Calculated product of resistivity and mean free path, lattice parameter a and basal-plane Drude plasma energy for crystals of space group I4/mmm that contain silicon

Calculated product of resistivity and mean free path, lattice parameter a and basal-plane Drude plasma energy for 18 crystals of space group I4/mmm that contain silicon are tabulated here. Method: r2SCAN, program: unnamed code.

| crystal | resistivity × mean free path (×10⁻¹⁶ Ω m²) | a (Å) | basal-plane Drude plasma energy (eV) |
|---|---|---|---|
| W2Si3 | 9.58 | 3.1580 | 5.60 |
| WSi2 | 51.66 | 3.2109 | 2.61 |
| TaSi2 | 12.76 | 3.2694 | 6.23 |
| ZrCo2Si2 | 12.82 | 3.7172 | 3.74 |
| HfNi2Si2 | 9.72 | 3.7237 | 4.78 |
| ZrCu2Si2 | 29.22 | 3.7448 | 2.97 |
| LuCu2Si2 | 18.45 | 3.8875 | 5.01 |
| CaCu2Si2 | 12.44 | 4.0365 | 5.55 |
| YIr2Si2 | 16.84 | 4.0622 | 3.82 |
| HfRu2Si2 | 13.58 | 4.0686 | 4.62 |
| YSi2 | 15.38 | 4.0930 | 5.41 |
| LaNi2Si2 | 11.86 | 4.1012 | 4.35 |
| LaRh2Si2 | 15.46 | 4.1242 | 3.45 |
| YRu2Si2 | 13.50 | 4.1652 | 4.21 |
| YOs2Si2 | 12.08 | 4.1684 | 4.36 |
| CaPd2Si2 | 10.83 | 4.2008 | 5.32 |
| LaRu2Si2 | 17.11 | 4.2290 | 3.36 |
| Si3Sn | 4.31 | 4.5484 | 14.70 |

The product of resistivity and mean free path spans 4.31 ×10⁻¹⁶ Ω m² (Si3Sn) to 51.66 ×10⁻¹⁶ Ω m² (WSi2). As a rule, though not without exceptions, a crystal with a higher basal-plane Drude plasma energy has a smaller product of resistivity and mean free path.

The comparison between LuCu2Si2 and ZrCo2Si2 breaks the pattern. The basal-plane Drude plasma energy is 5.01 eV for LuCu2Si2 and 3.74 eV for ZrCo2Si2, but the product of resistivity and mean free path of LuCu2Si2, 18.45 ×10⁻¹⁶ Ω m², is larger than the 12.82 ×10⁻¹⁶ Ω m² found for ZrCo2Si2. LaNi2Si2 and YSi2 give one more exception. Although the basal-plane Drude plasma energy of YSi2 is higher (5.41 eV compared with 4.35 eV), the product of resistivity and mean free path of YSi2 is larger: 15.38 ×10⁻¹⁶ Ω m² compared with 11.86 ×10⁻¹⁶ Ω m² for LaNi2Si2.